Calculated values of the maximum shift of a host atom, defect formation energy and outward shift of the neighbours are reported for 13 aluminium vacancies. MACE was used throughout, with MACE-MPA-0 as the method.

```
crystal	crystal structure	defect	max. shift of a host atom (Å)	defect formation energy (eV)	mean outward shift of neighbours (Å)
AlGaInSb3	P3m1	Al vacancy, cell of 23 atoms	2.1	1.704	-0.511
AlCl3	–	Al vacancy, sheet, cell of 31 atoms	0.9	7.624	0.171
AlN	wurtzite	Al vacancy, cell of 35 atoms	0.3	8.356	0.232
ScAl2GaO6	R3	Al vacancy (site 1 of 2), cell of 39 atoms	0.3	10.755	0.181
LiAlO2	P4_12_12	Al vacancy, cell of 31 atoms	0.3	12.961	0.194
Al2Cu	Cmcm	Al vacancy (next to 8 Al and 4 Cu), cell of 35 atoms	0.3	0.082	-0.076
Al4InSb5	R3m	Al vacancy (site 1 of 4), cell of 29 atoms	0.3	1.606	-0.236
Al2InSb3	P3m1	Al vacancy (site 2 of 2), cell of 23 atoms	0.2	1.483	-0.224
ScAlInN3	P3m1	Al vacancy, cell of 23 atoms	0.2	5.894	0.155
Al3Ag	C2/m	Al vacancy (next to 3 Ag and 9 Al), cell of 35 atoms	0.1	0.383	-0.046
Ta2NbAl12W	Pmmm	Al vacancy (site 5 of 6), cell of 31 atoms	0.1	1.771	-0.029
AlNi	CsCl type	Al vacancy, cell of 31 atoms	0.0	1.076	0.007
NbAlCo2	P4/mmm	Al vacancy, cell of 31 atoms	0.0	3.328	0.006
```

The defect formation energy ranges from 0.082 eV for the Al vacancy in Al2Cu to 12.961 eV for the Al vacancy in LiAlO2. A tendency for the outward shift of the neighbours to be larger in crystals whose defect formation energy is higher can be seen in the table. An exception is found for the Al vacancy in AlGaInSb3 and the Al vacancy in Al3Ag. The defect formation energy of the Al vacancy in AlGaInSb3 is higher (1.704 eV against 0.383 eV), yet its outward shift of the neighbours is smaller (-0.511 Å against -0.046 Å).